### Mean nearest-neighbour distance, formation energy, band gap and density of crystals that contain oxygen

The table below gives the mean nearest-neighbour distance, formation energy, band gap and density of 9 crystals that contain oxygen. All values were obtained from PBE+D3(BJ) calculations carried out in Quantum ESPRESSO 7.5.

| crystal | mean nearest-neighbour distance (Å) | formation energy (eV/atom) | band gap (eV) | density (g/cm³) |
|---|---|---|---|---|
| AlGa3Ag4Se4O4 (R3m) | 2.362 | -0.615 | 0.00 | 6.5 |
| In2Cd2O5 (P-3m1) | 2.242 | -1.284 | 0.44 | 7.4 |
| TlSbO2 (P4mm) | 2.218 | -1.013 | 1.14 | 8.0 |
| AgAsO2 (P4mm) | 2.092 | -0.387 | 0.00 | 6.8 |
| CuSnO2 (P4/nmm) | 2.023 | -0.838 | 0.00 | 6.2 |
| Sb2O3 (P2_1/c) | 2.008 | -1.291 | 2.55 | 5.6 |
| MgIn2SiO6 (P-6m2) | 1.911 | -1.982 | 0.51 | 5.5 |
| SbAsO4 (P2_1/m) | 1.760 | -1.241 | 3.22 | 4.9 |
| SiO2 (I-4m2) | 1.623 | -2.727 | 5.71 | 1.6 |

- Values of the mean nearest-neighbour distance range from 1.623 Å for SiO2 to 2.362 Å for AlGa3Ag4Se4O4.
- A larger mean nearest-neighbour distance is, on the whole, accompanied by a higher density.
- AlGa3Ag4Se4O4 and TlSbO2 depart from this pattern: with 2.362 Å against 2.218 Å, AlGa3Ag4Se4O4 has the larger mean nearest-neighbour distance, yet its density of 6.5 g/cm³ is lower than the 8.0 g/cm³ found for TlSbO2.